## Crystals of space group P2/m that contain carbon: lattice parameter a and lattice parameter b

The following table gives the lattice parameter a and lattice parameter b for 7 crystals of space group P2/m that contain carbon. Every entry is the result of a PET-OMat-S calculation performed with UPET.

| crystal | a (Å) | b (Å) |
|---|---|---|
| NbCrC | 4.692 | 3.0164 |
| CrMoC2S2 | 4.768 | 3.0351 |
| Nb6CN5 | 5.467 | 3.1446 |
| CrMoTe2C2 | 5.528 | 3.1543 |
| ZrNbC | 5.222 | 3.2734 |
| Nb6P5C | 6.225 | 3.4649 |
| Ge3C | 6.055 | 3.6713 |

No crystal in the table exceeds Nb6P5C in lattice parameter a (6.225 Å), and none falls below NbCrC (4.692 Å). Looking down the table, I see that the crystals with a larger lattice parameter b mostly show a larger lattice parameter a too. I note an exception in ZrNbC and Nb6CN5. Although ZrNbC has a larger lattice parameter b (3.2734 Å) than Nb6CN5 (3.1446 Å), its lattice parameter a of 5.222 Å is smaller than the 5.467 Å found for Nb6CN5. The mean lattice parameter a is 4.996 Å for the 3 crystals that contain chromium and 5.742 Å for all the others.